The table below lists the maximum shift of a host atom and defect formation energy of 12 point defects in crystals that contain niobium, all of which were calculated with MACE-MPA-0 in MACE 0.3.16.

```
crystal,crystal structure,defect,max. shift of a host atom (Å),defect formation energy (eV)
Ba2ZrNbO6,Fm-3m,"O vacancy, cell of 29 atoms",0.086,6.21
K2TaNbO6,P4/mmm,"O vacancy (next to 2 Nb), cell of 39 atoms",0.175,4.41
Nb2WCN2,Amm2,"N vacancy (next to 2 Nb and 4 W), cell of 29 atoms",0.052,2.10
Nb3Pb,Pm-3n,"Pb-on-Nb antisite, cell of 32 atoms",0.109,1.77
NbAlO4,I-4m2,"Nb-on-Al antisite, cell of 30 atoms",0.181,1.13
NbMoB4,P6/mmm,"Mo vacancy, cell of 23 atoms",0.047,0.96
Ta2NbVN4,Cm,"V-on-Ta antisite (site 1 of 2), cell of 24 atoms",0.041,0.54
TaNbCo4,F-43m,"Co-on-Nb antisite, cell of 24 atoms",0.213,0.52
MgNbPt2,P4/mmm,"H interstitial, cell of 33 atoms",0.089,0.14
TaNbN,P31m,"B interstitial, cell of 28 atoms",0.125,-0.03
TiNb2MoN4,Pmm2,"Mo vacancy, cell of 31 atoms",0.084,-0.31
Nb3P2C,R32,"O interstitial, cell of 25 atoms",0.579,-0.43
```

There is no clear link between the defect formation energy and the maximum shift of a host atom in the data collected here. The maximum shift of a host atom ranges from 0.041 Å for the V-on-Ta antisite in Ta2NbVN4, which has the smallest maximum shift of a host atom, up to 0.579 Å for the O interstitial in Nb3P2C, which has the largest maximum shift of a host atom.

All defects considered here are neutral, and their energies refer to atoms exchanged with the pure elements.